Please find below the Fermi velocity and volume per atom of 14 crystals of space group Pmm2 that contain tantalum, which I calculated with PBEsol in VASP. Please bear in mind that some of these crystals exist only on paper, and calculations of this kind cannot show whether all of them can be made.

```
crystal   mean Fermi velocity (×10⁵ m/s)  volume per atom (Å³)
TaRuP2                               4.2                14.210
TaVSi2                               4.3                14.278
TaVGe2                               4.4                15.295
TiTaSiGe                             4.9                15.499
Ta2SiGe                              6.9                16.085
TaWAs2                               4.4                16.489
TaNbGe2                              6.3                16.571
ScTaAlGa                             3.9                17.075
ZrTiTaV                              3.0                17.156
ScZrTaV                              3.2                18.482
LuZrTaV                              3.1                19.491
YZrTaV                               3.0                20.132
LuYZrTa                              2.5                23.531
TaGe2Pb                              3.5                25.112
```

There is a general tendency for the Fermi velocity to be lower where the volume per atom is larger. For TaNbGe2 and TaRuP2 the tendency is reversed. The volume per atom is 16.571 Å³ for TaNbGe2 and 14.210 Å³ for TaRuP2, while the Fermi velocity is 6.3 ×10⁵ m/s and 4.2 ×10⁵ m/s, so that the Fermi velocity of TaNbGe2 is higher despite its larger volume per atom. The tendency does not hold for TaGe2Pb and ZrTiTaV either. Of these two, TaGe2Pb has the larger volume per atom (25.112 Å³ versus 17.156 Å³), and yet its Fermi velocity of 3.5 ×10⁵ m/s is higher than that of ZrTiTaV, which is 3.0 ×10⁵ m/s. Although the volume per atom of TaWAs2 and that of TaNbGe2 are almost equal, at 16.489 Å³ and 16.571 Å³, their Fermi velocity differs clearly: 4.4 ×10⁵ m/s against 6.3 ×10⁵ m/s. Taking separately the 3 crystals that contain silicon, I find a mean volume per atom of 15.287 Å³, compared with 18.504 Å³ for the other crystals. The volume per atom ranges from 14.210 Å³ for TaRuP2 to 25.112 Å³ for TaGe2Pb.